## Density, Young's modulus and volume per atom of crystals that contain cobalt

Here I have collected density, Young's modulus and volume per atom for 11 crystals that contain cobalt. All values were calculated with PBE, using GPAW 26.7.0.

| crystal | structure | density (g/cm³) | Young's modulus (GPa) | volume per atom (Å³) |
|---|---|---|---|---|
| Ti2Co | antifluorite | 5.3 | 41.92 | 16.244 |
| AlCoCu | half-Heusler | 5.8 | 10.44 | 14.280 |
| Al3Co | Cu3Au type | 4.2 | 157.25 | 13.696 |
| CdFeCo2 | Heusler | 9.0 | 127.18 | 13.244 |
| NbMnAlCo | F-43m | 7.4 | 284.67 | 13.153 |
| Al2CoRu | Heusler | 7.0 | 278.42 | 12.692 |
| CoF2 | P4_2/mnm | 4.5 | 89.80 | 12.034 |
| CoRuSi2 | P4/mmm | 7.6 | 208.20 | 11.806 |
| Co3Mo | Cu3Au type | 9.8 | 366.12 | 11.579 |
| Co2P | antifluorite | 7.2 | 288.03 | 11.517 |
| CoCu | P-3m1 | 8.8 | 193.69 | 11.497 |

The Young's modulus is highest for Co3Mo, with 366.12 GPa, and lowest for AlCoCu, with 10.44 GPa. There is a tendency for the Young's modulus to go down as the volume per atom goes up, with some exceptions.

Compare NbMnAlCo and CoCu: volume per atom 13.153 Å³ and 11.497 Å³, Young's modulus 284.67 GPa and 193.69 GPa. Here the crystal with the larger volume per atom has the higher Young's modulus, against the trend. Co3Mo and CoCu are almost equal in volume per atom, at 11.579 Å³ and 11.497 Å³, but clearly apart in Young's modulus, at 366.12 GPa and 193.69 GPa. Volumes from PBE usually come out a little larger than measured, which makes the densities slightly too low.